### Computed in-plane Young's modulus and mean nearest-neighbour distance for single layers that contain tellurium

We collect here the in-plane Young's modulus and mean nearest-neighbour distance of 10 single layers that contain tellurium. PET-MAD-S 1.6 calculations in UPET 0.3.1 provide every value.

| crystal | in-plane Young's modulus (N/m) | mean nearest-neighbour distance (Å) |
|---|---|---|
| Ga6TeSe3S2 | 73 | 2.43 |
| Ta2Te2C | 111 | 2.49 |
| Al2TeSe | 63 | 2.52 |
| GaInTeSe | 52 | 2.64 |
| MoTe2 | 86 | 2.73 |
| Ga2Te3 | 55 | 2.77 |
| InTe | 41 | 2.82 |
| SnTe | 21 | 2.91 |
| Bi2Te2Se | 46 | 3.06 |
| SnBi2Te4 | 55 | 3.11 |

Ga6TeSe3S2 has the smallest mean nearest-neighbour distance of the set and SnBi2Te4 the largest, with 2.43 Å and 3.11 Å. As a rule, the crystals with the higher in-plane Young's modulus show the smaller mean nearest-neighbour distance. Compare SnBi2Te4 with InTe: the in-plane Young's modulus of SnBi2Te4, 55 N/m, exceeds that of InTe, 41 N/m, yet the mean nearest-neighbour distance of SnBi2Te4, 3.11 Å, is larger than the 2.82 Å of InTe.